### Distance to the site's neighbours, change in volume per atom and density of states near the Fermi level in point defects in crystals that contain selenium

The table lists distance to the site's neighbours, change in volume per atom and density of states near the Fermi level for 18 point defects in crystals that contain selenium. All values were calculated with r2SCAN in the unnamed code.

| crystal | crystal structure | defect | mean distance to neighbours (Å) | change in volume (%) | DOS within 0.4 eV of the Fermi level (states/eV per atom) |
|---|---|---|---|---|---|
| Ti5Se4 | I4/m | Br-doped, cell of 27 atoms | 2.677 | -0.06 | 0.708 |
| NiCu2SnSe4 | I-4 | Bi-doped, cell of 32 atoms | 2.751 | 1.05 | 0.638 |
| MoSeO | P2_13 | 25% In | 2.463 | 7.27 | 0.629 |
| ZnNiSe2 | R-3m | Ga-doped, −1.6% biaxial strain in the (0001) plane, cell of 28 atoms | 2.658 | 0.26 | 0.605 |
| Ti3Se4 | P6_3/m | Te-doped, cell of 28 atoms | 2.753 | 1.19 | 0.601 |
| La4Se3S | Pm-3m | Cl-doped, cell of 32 atoms | 3.179 | 0.27 | 0.595 |
| Ag4TeSe5 | I4/m | Bi-doped, cell of 30 atoms | 2.959 | 2.71 | 0.414 |
| Nb3Se4 | P6_3/m | Br-doped, cell of 42 atoms | 2.825 | 0.78 | 0.391 |
| CuRh2Se4 | spinel | As-doped, cell of 28 atoms | 2.406 | -0.62 | 0.389 |
| Cu3SbSe4 | Pmn2_1 | Te-doped, cell of 32 atoms | 2.602 | 1.39 | 0.352 |
| Cu3AsSe4 | I-42m | Ag-doped, cell of 32 atoms | 2.577 | 1.72 | 0.349 |
| In5CuSe8 | F-43m | Cd-doped, cell of 28 atoms | 2.785 | -0.13 | 0.342 |
| HgPt2Se3 | P-3m1 | 12.5% Au | 2.639 | 0.76 | 0.210 |
| Mg4CdTe4Se | R-3m | 25% Sb | 3.107 | 4.54 | 0.184 |
| Sn4TeSe2S5 | Cm | As-doped, cell of 24 atoms | 2.732 | 0.64 | 0.162 |
| GaCuSe2 | P3m1 | Sn-doped, cell of 36 atoms | 2.916 | 1.38 | 0.143 |
| Cd3SeS2 | P-3m1 | 5.56% Bi | 2.927 | 1.74 | 0.131 |
| Cu2Se | Cmcm | 12.5% As | 2.327 | -0.29 | 0.124 |

Here the distance to the site's neighbours varies without a clear connection to the density of states near the Fermi level. Of all entries, Br-doped Ti5Se4 shows the highest density of states near the Fermi level (0.708 states/eV per atom) and Cu2Se with 12.5% As the lowest (0.124 states/eV per atom).